Calculated density, mean nearest-neighbour distance and maximum zone-centre phonon frequency without LO shift for crystals of space group P-4m2

For 10 crystals of space group P-4m2, the density, mean nearest-neighbour distance and maximum zone-centre phonon frequency without LO shift were calculated with MACE-MPA-0 using MACE, and the results are collected in the table below.

| crystal | density (g/cm³) | mean nearest-neighbour distance (Å) | max. phonon at Γ, no LO shift (cm⁻¹) |
|---|---|---|---|
| CeIn3Hg2Rh | 9.72 | 2.910 | 167 |
| Mn2Ni3Ag3 | 8.80 | 2.672 | 227 |
| Zr2FeBiTe2 | 8.46 | 2.906 | 162 |
| Ca2FeMoBi4 | 8.32 | 3.025 | 159 |
| YTaO4 | 7.91 | 2.135 | 655 |
| ZrHf2NbSe8 | 6.92 | 2.680 | 204 |
| ScZnTlC2 | 6.87 | 2.296 | 430 |
| NbSiC2 | 4.94 | 1.941 | 515 |
| Zr2HfVS8 | 4.69 | 2.553 | 323 |
| AlInAs2 | 4.60 | 2.539 | 321 |

There is a general tendency for the maximum zone-centre phonon frequency without LO shift to be lower where the mean nearest-neighbour distance is larger, although the pattern is not strict. One departure from the trend involves CeIn3Hg2Rh and Zr2FeBiTe2. The mean nearest-neighbour distance is 2.910 Å for CeIn3Hg2Rh and 2.906 Å for Zr2FeBiTe2, whereas the maximum zone-centre phonon frequency without LO shift is 167 cm⁻¹ and 162 cm⁻¹ respectively, so the maximum zone-centre phonon frequency without LO shift of CeIn3Hg2Rh is higher despite its larger mean nearest-neighbour distance. Of the crystals listed, YTaO4 has the highest maximum zone-centre phonon frequency without LO shift, at 655 cm⁻¹, and Ca2FeMoBi4 the lowest maximum zone-centre phonon frequency without LO shift, at 159 cm⁻¹.